Computed volume per atom and density in crystals of two elements

Here we consider 8 crystals of two elements and report their volume per atom and density, which were calculated at the PBE level with VASP. The column for mean atomic mass is derived from the chemical formula rather than from the calculations.

```
crystal,structure,volume per atom (Å³),density (g/cm³),mean atomic mass (u)
Ir2Ru,P-6m2,14.29,18.8,162
AuIr,rock salt,18.57,17.4,195
Sn2Pb,P6/mmm,29.91,8.2,148
InAg2,fluorite,23.19,7.9,110
Cd2P3,R-3c,21.67,4.9,64
BeBr3,Cu3Au type,24.15,4.3,62
RbV2,cubic Laves,27.47,3.8,62
Si4Sn,Pm-3m,26.67,2.9,46
```

In terms of density, the table spans from Si4Sn, at 2.9 g/cm³, up to Ir2Ru, at 18.8 g/cm³. In most cases, a crystal with a higher mean atomic mass than another also has a higher density. An example of an exception is provided by AuIr and Ir2Ru. The mean atomic mass is higher for AuIr (195 u) than for Ir2Ru (162 u), but the density is lower for AuIr, at 17.4 g/cm³ against 18.8 g/cm³. The lower density of AuIr follows from the space its atoms occupy. Its volume per atom is 18.57 Å³, compared with 14.29 Å³ for Ir2Ru, and this outweighs the heavier atoms, because density is mean atomic mass over volume per atom. It is typical of PBE to give volumes somewhat larger than measured, leading to densities that are slightly too low.